Using LAMMPS 22 Jul 2025 at the rigid-ion Morse level, we obtain the mean nearest-neighbour distance and density for 10 crystals that contain germanium. The table below summarizes them. We derive the mean atomic mass from the formula alone, not from the calculations.

```
crystal,structure,mean atomic mass (u),mean nearest-neighbour distance (Å),density (g/cm³)
GeSnO4,Pmn2_1,42.56,1.925,6.64
GeSn3O8,C222,46.40,1.954,6.20
ZrSi2Ge4SnO16,Cm,33.86,1.854,5.71
SiGe3O8,Cc,31.16,1.858,5.66
MgGeSnO5,Amm2,36.95,1.910,5.20
SiGeO4,Cmmm,27.45,1.835,5.14
MgGeO3,C2/c,28.99,1.778,4.15
Al2Ge2O7,C2/c,28.29,1.710,4.13
Li4SiGeO6,Cm,18.71,1.742,2.95
TiGeO4,P6_3mc,30.75,1.729,2.32
```

The mean nearest-neighbour distance and the density largely move together: where the mean nearest-neighbour distance is larger, the density is usually higher too. Compare MgGeSnO5 with ZrSi2Ge4SnO16. The mean nearest-neighbour distance of MgGeSnO5 is larger (1.910 Å against 1.854 Å), while its density is lower (5.20 g/cm³ against 5.71 g/cm³). The mean nearest-neighbour distance spans a range from 1.710 Å for Al2Ge2O7 to 1.954 Å for GeSn3O8.